### Computed volume per atom, elastic constant C44 and Debye temperature of crystals of two elements

The following table summarizes calculated volume per atom, elastic constant C44 and Debye temperature for 8 crystals of two elements. The calculations employed PBEsol as implemented in GPAW.

```
crystal           volume per atom (Å³)  C44 (GPa)  elastic Debye temperature (K)
CaB6 (Pm-3m)                      10.1         39                            895
CO2 (P4_12_12)                     7.5        197                           1093
CdS (rock salt)                   19.6         34                            309
GeO2 (P4_12_12)                   14.7         43                            319
RbCl (rock salt)                  34.8          5                            174
SiO2 (P4_2/mnm)                    8.0        234                           1157
SiO2 (P4_12_12)                   14.6         67                            532
VH2 (fluorite)                     6.1        100                            808
```

Among the crystals considered, SiO2 (P4_2/mnm) has the highest elastic constant C44 (234 GPa), while RbCl has the lowest (5 GPa). The elastic constant C44 generally follows the Debye temperature, being higher in crystals whose Debye temperature is higher. One departure from the trend concerns CaB6 and SiO2 (P4_12_12): the Debye temperature of CaB6 is higher (895 K versus 532 K), yet its elastic constant C44 (39 GPa) is lower than that of SiO2 (P4_12_12) (67 GPa). The series CO2 197 GPa, SiO2 (P4_12_12) 67 GPa, GeO2 43 GPa, which differs only in one element taken from successive periods of the same group, shows a steady decrease in elastic constant C44.